## A table of electron affinity, minimum direct gap and mean nearest-neighbour distance for films with (010) faces that contain sulfur

Below are the electron affinity, minimum direct gap and mean nearest-neighbour distance of 11 films with (010) faces that contain sulfur. All values were calculated with r2SCAN in VASP.

<table>
<tr><th>crystal</th><th>crystal structure</th><th>film</th><th>electron affinity (eV)</th><th>minimum direct gap (eV)</th><th>mean nearest-neighbour distance (Å)</th></tr>
<tr><td>SrSO3(010)</td><td>P2_1/m</td><td>10.5 Å</td><td>1.49</td><td>4.536</td><td>1.729</td></tr>
<tr><td>Zn3SeS2(010)</td><td>Imm2</td><td>5.8 Å</td><td>3.43</td><td>2.581</td><td>2.297</td></tr>
<tr><td>AlGaS3(010)</td><td>Cc</td><td>12.8 Å</td><td>4.15</td><td>2.554</td><td>2.225</td></tr>
<tr><td>BiSI(010)</td><td>Pnma</td><td>8.3 Å</td><td>3.89</td><td>2.455</td><td>2.682</td></tr>
<tr><td>TlBS3(010)</td><td>P2_1/c</td><td>17.6 Å</td><td>2.78</td><td>2.344</td><td>2.162</td></tr>
<tr><td>MgPbS2(010)</td><td>Pmmn</td><td>11.4 Å</td><td>2.85</td><td>2.225</td><td>2.613</td></tr>
<tr><td>Cd4TeSeS2(010)</td><td>Cm</td><td>6.4 Å</td><td>3.82</td><td>2.140</td><td>2.556</td></tr>
<tr><td>Cd3SeS2(010)</td><td>Imm2</td><td>6.3 Å</td><td>3.97</td><td>1.918</td><td>2.509</td></tr>
<tr><td>Cd3Se2S(010)</td><td>Cmc2_1</td><td>11.0 Å</td><td>4.38</td><td>1.657</td><td>2.548</td></tr>
<tr><td>SnPb4S5(010)</td><td>Immm</td><td>8.7 Å</td><td>3.36</td><td>1.015</td><td>2.864</td></tr>
<tr><td>Sn2Pb3S5(010)</td><td>C2/m</td><td>8.8 Å</td><td>3.35</td><td>0.858</td><td>2.780</td></tr>
</table>

Comparing the minimum direct gap with the electron affinity across the table reveals no clear pattern. The 3 crystals that contain cadmium have a mean electron affinity of 4.06 eV, while the others have one of 3.16 eV.